**Calculated volume per atom and band gap of crystals of space group I-42d**

This report covers 9 crystals of space group I-42d. Their volume per atom and band gap were obtained from r2SCAN calculations carried out in GPAW 26.7.0 and are given in the following table. Unlike the other columns, the mean atomic mass was not calculated but derived from the formula.

```
crystal  volume per atom (Å³)  mean atomic mass (u)  band gap (eV)
Si2GeC                  14.99                    35            0.8
BeSiAs2                 19.02                    47            1.3
Cu2TeS                  20.81                    72            0.0
ScCuS2                  20.96                    43            1.3
SiS2                    22.31                    31            3.5
GeSnP2                  22.73                    63            0.0
GeS2                    24.15                    46            2.9
SiGe2Sn                 24.68                    73            0.7
CdPbP2                  26.96                    95            0.0
```

Crystals with a larger band gap tend to have a lower mean atomic mass, although the relation is not strict. This does not hold for GeS2 and Si2GeC. The band gap is 2.9 eV for GeS2 and 0.8 eV for Si2GeC, while the mean atomic mass is 46 u and 35 u, so the mean atomic mass of GeS2 is higher. For the 4 entries that contain sulfur, the mean band gap amounts to 1.9 eV, as against 0.6 eV for the remainder.